The volume per atom, density and band gap of 19 crystals that contain sulfur have been calculated with r2SCAN, using the unnamed code. The results are collected in the following table. The mean atomic mass in the table is not a result of the calculations but follows from the formula.

\begin{tabular}{lrrrrr}
\hline
crystal & structure & volume per atom (Å³) & mean atomic mass (u) & density (g/cm³) & band gap (eV) \\
\hline
Hg3SnS4 & Cmmm & 21.54 & 106.09 & 8.2 & 0.00 \\
Ti2FeSe2S2 & C2/m & 16.44 & 53.38 & 5.4 & 0.00 \\
VS & WC type & 13.13 & 41.50 & 5.2 & 0.00 \\
Hg3Te2S & P3m1 & 32.25 & 148.17 & 7.6 & 0.00 \\
FeCu3Se2S2 & Cmm2 & 19.98 & 58.57 & 4.9 & 0.00 \\
ZrHf3Si4S4 & I4mm & 16.76 & 72.27 & 7.2 & 0.00 \\
ZnAg2GeSe2S2 & Fmm2 & 23.08 & 71.98 & 5.2 & 0.44 \\
Mg3Hg3SeS5 & P3m1 & 24.90 & 76.16 & 5.1 & 0.50 \\
CdHgS2 & Pna2\_1 & 25.72 & 94.28 & 6.1 & 0.72 \\
PtS & P4\_2/mmc & 18.67 & 113.57 & 10.1 & 0.79 \\
Zn8SO7 & P3m1 & 12.61 & 41.69 & 5.5 & 1.19 \\
YCuS2 & Pnma & 20.25 & 54.14 & 4.4 & 1.28 \\
Al2CuAgS4 & I-42m & 19.70 & 44.20 & 3.7 & 1.82 \\
TeSO6 & R-3 & 9.47 & 31.96 & 5.6 & 1.96 \\
Li3PSe2S2 & Fmm2 & 21.06 & 34.23 & 2.7 & 2.20 \\
TiSO5 & Pnma & 13.74 & 22.85 & 2.8 & 2.60 \\
Cs3La2LuS6 & C2/m & 31.18 & 86.99 & 4.6 & 2.71 \\
KMg2InS4 & I-42m & 25.19 & 41.35 & 2.7 & 2.94 \\
Mg2AlAgS4 & I-42m & 21.97 & 38.96 & 2.9 & 2.95 \\
\hline
\end{tabular}

Crystals with a higher density tend to have a smaller band gap. An exception is found in PtS and Ti2FeSe2S2: the density of PtS is higher (10.1 g/cm³ against 5.4 g/cm³), yet its band gap is larger (0.79 eV against 0.00 eV). For the 3 entries that contain magnesium, the mean band gap comes to 2.13 eV. The other entries give a mean of 0.98 eV. For Ti2FeSe2S2 and Zn8SO7, the densities of 5.4 g/cm³ and 5.5 g/cm³ are close, whereas the band gaps, 0.00 eV and 1.19 eV, are not.